### Results for films that contain phosphorus: minimum direct gap, electron affinity and ionisation energy

This table holds calculated minimum direct gap, electron affinity and ionisation energy for 16 films that contain phosphorus, obtained with WC in GPAW 26.7.0. The structures had been relaxed beforehand with r2SCAN.

| crystal | crystal structure | film | minimum direct gap (eV) | electron affinity (eV) | ionisation energy (eV) |
|---|---|---|---|---|---|
| Ga2InP3(110) | Cmc2_1 | 3.9 Å | 2.221 | 3.55 | 5.7 |
| AlInAsP(100) | Pmn2_1 | 4.1 Å | 1.844 | 3.77 | 5.6 |
| Al3AsPN(11-20) | P3m1 | 3.7 Å | 1.690 | 3.88 | 5.6 |
| P3N5(100) | Imm2 | 5.2 Å | 1.457 | 4.46 | 5.4 |
| GaInP2(11-20) | P3m1 | 10.0 Å | 1.456 | 3.93 | 5.3 |
| Ga2InAs2P(100) | Imm2 | 8.1 Å | 1.237 | 3.98 | 5.1 |
| Ga2PN(11-20) | P3m1 | 5.3 Å | 1.218 | 4.42 | 5.4 |
| Ga5As2P3(100) | C2 | 17.5 Å | 1.124 | 3.71 | 4.8 |
| In3AsP2(11-20) | P3m1 | 8.4 Å | 1.089 | 4.03 | 5.1 |
| GaIn2P3(010) | Imm2 | 6.1 Å | 1.015 | 4.39 | 5.0 |
| Cd2PCl(11-20) | R3m | 8.6 Å | 0.987 | 4.36 | 5.3 |
| CaZn2P2(11-20) | P-3m1 | 6.0 Å | 0.873 | 3.48 | 4.3 |
| Al4InSb4P(100) | I-4 | 19.2 Å | 0.728 | 4.19 | 4.9 |
| B3AsP2(11-20) | P3m1 | 6.5 Å | 0.699 | 4.86 | 5.5 |
| CdPbAsP(010) | Cc | 8.6 Å | 0.546 | 4.44 | 4.9 |
| Ba2TlPCl2(11-20) | P-6m2 | 4.4 Å | 0.483 | 2.52 | 3.0 |

- Where the minimum direct gap was larger, the ionisation energy was usually higher too.
- One exception was Ga5As2P3(100): its minimum direct gap was larger than that of B3AsP2(11-20) (1.124 eV against 0.699 eV), yet its ionisation energy was lower (4.8 eV against 5.5 eV).
- Of all entries, the minimum direct gap was largest for Ga2InP3(110) (2.221 eV) and smallest for Ba2TlPCl2(11-20) (0.483 eV).